For this numerical experiment the minimum direct gaps of 17 crystals that contain tellurium were calculated with TASK, using GPAW, and the results are collected in the following table. As a preliminary step, the crystal structures had been relaxed with r2SCAN, and these structures were then used unchanged. The mean atomic mass in the table is not a result of the calculations but follows directly from the chemical formula.

```
crystal         structure  minimum direct gap (eV)  mean atomic mass (u)
Be4Te3Se            P-4m2                     3.07                 62.23
Mg4Te3Se            P-4m2                     4.18                 69.87
Zn2BeTeSe2           P3m1                     2.73                 70.89
MgTe             P4_2/mnm                     4.86                 75.95
ZrTeO        half-Heusler                     1.61                 78.27
Zn4Te3Se            P-4m2                     2.45                 90.41
ZnTe             wurtzite                     2.65                 96.49
Sr3Te2Se            P-6m2                     3.96                 99.51
Cd6Te3Se2S           P3m1                     1.38                103.94
Ge3SnTe4             C2/m                     0.22                105.88
Ge2Sb2Te4Se            Cm                     0.57                108.68
Cd4Te3Se            P-4m2                     1.81                113.93
ReTeS               F-43m                     0.82                115.29
SnTe            rock salt                     0.48                123.16
CdPb3Te2S2           Cmm2                     1.05                131.67
HgCdTe2            Pmc2_1                     0.84                142.05
CsBiTe2              R-3m                     2.15                149.27
```

The mean atomic mass and the minimum direct gap broadly move in opposite directions, so that crystals whose mean atomic mass is higher usually have a smaller minimum direct gap. An exception to the trend appears when CsBiTe2 is compared with Ge3SnTe4. The mean atomic mass of CsBiTe2, 149.27 u, is higher than that of Ge3SnTe4, 105.88 u, and still its minimum direct gap is larger, 2.15 eV against 0.22 eV. At the upper end of the minimum direct gap values stands MgTe with 4.86 eV, and at the lower end stands Ge3SnTe4 with 0.22 eV.